## Lattice parameter b, maximum zone-centre phonon frequency without LO shift and bulk modulus of crystals of space group F222 that contain silicon

For 6 crystals of space group F222 that contain silicon I calculated lattice parameter b, maximum zone-centre phonon frequency without LO shift and bulk modulus with SevenNet-l3i5. The runs were done in SevenNet 0.13.0, and the results are in the table.

```
crystal,b (Å),"max. phonon at Γ, no LO shift (cm⁻¹)",bulk modulus (GPa)
TiNbSi4,8.291,433,160.21
TiTaSi2Ge2,8.556,390,152.68
TiVSi4,8.074,447,147.43
TiWSi2Ge2,8.612,370,155.58
MoSiGe,8.559,324,170.14
HfTiSi4,8.322,390,149.28
```

As maximum zone-centre phonon frequency without LO shift goes up, lattice parameter b mostly goes down: entries with a higher maximum zone-centre phonon frequency without LO shift usually show a smaller lattice parameter b. The tendency breaks for TiWSi2Ge2 and MoSiGe. Although the maximum zone-centre phonon frequency without LO shift of TiWSi2Ge2 (370 cm⁻¹) is higher than that of MoSiGe (324 cm⁻¹), the lattice parameter b of TiWSi2Ge2 (8.612 Å) is larger than that of MoSiGe (8.559 Å).